# Crystals of two elements, computed band gap, longitudinal speed of sound and volume per atom

Calculations with PBE+D4 in CP2K 2026.2 gave band gap, longitudinal speed of sound and volume per atom for 16 crystals of two elements. The results are listed below.

| crystal | structure | band gap (eV) | longitudinal speed of sound (km/s) | volume per atom (Å³) |
|---|---|---|---|---|
| InBi | Pmmn | 0.0 | 2.838 | 29.678 |
| AlSb | zinc blende | 1.2 | 4.717 | 29.218 |
| GaSb | zinc blende | 0.0 | 3.682 | 28.872 |
| CuI | wurtzite | 1.2 | 3.337 | 27.608 |
| InP | zinc blende | 0.6 | 4.769 | 25.762 |
| InAs | Immm | 0.0 | 3.945 | 23.025 |
| Li2Te | antifluorite | 2.4 | 3.914 | 22.134 |
| CuSe | zinc blende | 0.0 | 3.942 | 20.309 |
| AlP | wurtzite | 2.1 | 7.964 | 20.277 |
| Li2Se | antifluorite | 2.9 | 5.028 | 17.463 |
| GaP | rock salt | 0.0 | 5.443 | 16.570 |
| InN | zinc blende | 0.0 | 5.398 | 15.926 |
| Li2S | antifluorite | 3.4 | 7.296 | 14.930 |
| InN | rock salt | 0.0 | 6.056 | 12.881 |
| SiC | R-3m | 0.7 | 11.787 | 10.854 |
| MgH2 | rutile | 3.7 | 8.026 | 9.991 |

The longitudinal speed of sound is highest for SiC (11.787 km/s) and lowest for InBi (2.838 km/s). Sorted by longitudinal speed of sound, the crystals show a mostly falling volume per atom. A crystal with a higher longitudinal speed of sound usually has a smaller volume per atom. AlSb does not follow this. Its longitudinal speed of sound is higher than that of Li2Te, 4.717 km/s against 3.914 km/s. Yet its volume per atom is larger: 29.218 Å³ against 22.134 Å³. Series with one element moving down a group: Li2S 7.296 km/s, Li2Se 5.028 km/s, Li2Te 3.914 km/s. The longitudinal speed of sound falls at each step. AlP and MgH2 have nearly the same longitudinal speed of sound, 7.964 km/s and 8.026 km/s. Their volume per atom differs clearly: 20.277 Å³ against 9.991 Å³.